## Calculated formation energy, volume per atom and band gap for crystals of space group Fmm2 that contain germanium

The table below holds calculated values of formation energy, volume per atom and band gap for 8 crystals of space group Fmm2 that contain germanium. All of them come from r2SCAN runs in VASP.

```
crystal       formation energy (eV/atom)  volume per atom (Å³)  band gap (eV)
Li2ZnGeSe2S2                      -0.962                21.277          1.714
Ta10Si3Ge3                        -0.513                16.195          0.000
ZnCu2GeSe2S2                      -0.496                20.090          0.400
Mo3Si4Ge2                         -0.319                13.932          0.000
Ta3Si4Ge2                         -0.273                15.046          0.000
Ga4GeSb2Te                        -0.217                27.724          0.376
W3Si4Ge2                          -0.137                13.970          0.000
Mg2Ge2SeC2S                       -0.097                17.370          0.776
```

The 3 crystals that contain sulfur have a mean band gap of 0.963 eV, the others one of 0.075 eV. The table shows a tendency for the band gap to increase with the volume per atom. Ga4GeSb2Te breaks the pattern relative to Mg2Ge2SeC2S. Its volume per atom is larger (27.724 Å³ against 17.370 Å³), and still its band gap is smaller (0.376 eV against 0.776 eV).